I computed the density of states near the Fermi level and Fermi velocity of 13 crystals of four elements at the PW91 level with SIESTA, and the table below summarizes the values. All calculations used structures that had previously been relaxed with PBE. Unlike the other columns, the mean atomic mass was not calculated but obtained from the formula.

```
crystal           DOS within 0.2 eV of the Fermi level (states/eV per atom)  mean atomic mass (u)  mean Fermi velocity (×10⁵ m/s)
ZnFeNiAg (Pmm2)                                                         0.8                    72                           3.084
CdSnBiSb (R3m)                                                          0.2                   140                           4.472
InCuAgPd (P3m1)                                                         0.3                    98                           8.464
VWCO (R3m)                                                              0.5                    66                           4.036
MnInNiSn (F-43m)                                                        0.4                    87                           5.036
MnNiGeSn (F-43m)                                                        0.8                    76                           3.643
VWPC (R3m)                                                              0.5                    69                           3.438
HfTaSiC (P4/mmm)                                                        0.4                   100                           5.777
LiInCdNi (F-43m)                                                        0.4                    73                           8.497
TiGaNiCu (P4mm)                                                         0.5                    60                           3.613
TaNbSiC (P4/mmm)                                                        0.5                    78                           5.966
ZrMnInAu (P4mm)                                                         0.7                   114                           3.510
VWAsC (R3m)                                                             0.6                    80                           3.093
```

The Fermi velocity ranges from 3.084 ×10⁵ m/s for ZnFeNiAg to 8.497 ×10⁵ m/s for LiInCdNi. There is a general tendency for the density of states near the Fermi level to be lower when the Fermi velocity is higher.

The tendency does not hold for MnNiGeSn and VWPC. The Fermi velocity of MnNiGeSn is higher (3.643 ×10⁵ m/s, against 3.438 ×10⁵ m/s for VWPC). Its density of states near the Fermi level is higher (0.8 states/eV per atom, against 0.5 states/eV per atom). The comparison of LiInCdNi with CdSnBiSb gives another exception. The Fermi velocity of LiInCdNi, 8.497 ×10⁵ m/s, is higher than the 4.472 ×10⁵ m/s of CdSnBiSb, whereas the density of states near the Fermi level of LiInCdNi, 0.4 states/eV per atom, is higher than the 0.2 states/eV per atom of CdSnBiSb. I find a mean Fermi velocity of 6.377 ×10⁵ m/s for the 4 crystals that contain indium, and 4.125 ×10⁵ m/s for the rest.